## Density of states near the Fermi level, basal-plane product of resistivity and mean free path and formation energy across crystals that contain silicon

For 7 crystals that contain silicon, we calculated the density of states near the Fermi level, basal-plane product of resistivity and mean free path and formation energy. The calculations used r2SCAN and were carried out in the unnamed plane-wave code.

```
crystal   structure  DOS within 0.2 eV of the Fermi level (states/eV per atom)  basal-plane product of resistivity and mean free path (×10⁻¹⁶ Ω m²)  formation energy (eV/atom)
BaSi2          R-3m                                                       0.31                                                                 50.3                      -0.290
LaRuSi3        I4mm                                                       0.35                                                                 20.7                      -0.733
TaNiSi4        R-3m                                                       0.41                                                                 13.0                      -0.201
LuRu2Si2     I4/mmm                                                       0.45                                                                 15.6                      -0.933
CoNiSi2      P4/mmm                                                       0.48                                                                  8.7                      -0.272
NbRu3Si2     P4/mmm                                                       0.51                                                                  6.7                      -0.565
TiTaSi       P4/nmm                                                       0.55                                                                 12.1                      -0.546
```

As a rule, the density of states near the Fermi level is lower where the basal-plane product of resistivity and mean free path is larger. The tendency does not hold for LuRu2Si2 and TaNiSi4. Of the two, LuRu2Si2 has the larger basal-plane product of resistivity and mean free path, at 15.6 ×10⁻¹⁶ Ω m² compared with 13.0 ×10⁻¹⁶ Ω m². But its density of states near the Fermi level of 0.45 states/eV per atom is higher than the 0.41 states/eV per atom of TaNiSi4.